Table of mean nearest-neighbour distance and maximum atomic spin moment for films with (100) faces

The table lists mean nearest-neighbour distance and maximum atomic spin moment for 13 films with (100) faces, calculated with PBE in VASP.

```
crystal          crystal structure    film  mean nearest-neighbour distance (Å)  max. spin moment of an atom (μB)
LiFeF4(100)                   Cmmm   9.7 Å                               1.8844                             4.027
FeNi3(100)                  I4/mmm   3.5 Å                               2.4078                             3.011
Fe3Co2Ni(100)                 Cmmm   3.9 Å                               2.3997                             2.923
FeCoNi(100)                   I4mm   6.2 Å                               2.4037                             2.894
FeNi(100)                   P4/nmm   3.7 Å                               2.3595                             2.872
Fe2CoNi3(100)                   C2   8.1 Å                               2.4386                             2.831
Fe2As(100)                  P4/nmm   3.7 Å                               2.3927                             2.431
Fe2SiGe(100)                  P2_1   9.1 Å                               2.3559                             2.020
CoCu(100)                     C2/m  12.3 Å                               2.4419                             1.692
TiBrCl(100)                 P4/nmm   6.9 Å                               2.6183                             1.655
Al2CoCuRu2(100)               Cmmm   8.2 Å                               2.5255                             1.447
YTiSi(100)                  P4/nmm   4.0 Å                               2.6707                             0.696
BaCoCuAs2(100)               I-4m2   4.1 Å                               2.4726                             0.114
```

Crystals with a larger mean nearest-neighbour distance mostly have a smaller maximum atomic spin moment. FeNi3(100) and Fe2SiGe(100) deviate from this tendency. FeNi3(100) has the larger mean nearest-neighbour distance of the two (2.4078 Å against 2.3559 Å), yet its maximum atomic spin moment is larger than that of Fe2SiGe(100) (3.011 μB against 2.020 μB). The largest value of maximum atomic spin moment is found for LiFeF4(100), the smallest for BaCoCuAs2(100). The two values are 4.027 μB and 0.114 μB. Averaged over the 8 crystals that contain iron, the maximum atomic spin moment is 2.876 μB. Averaged over the rest, it is 1.121 μB.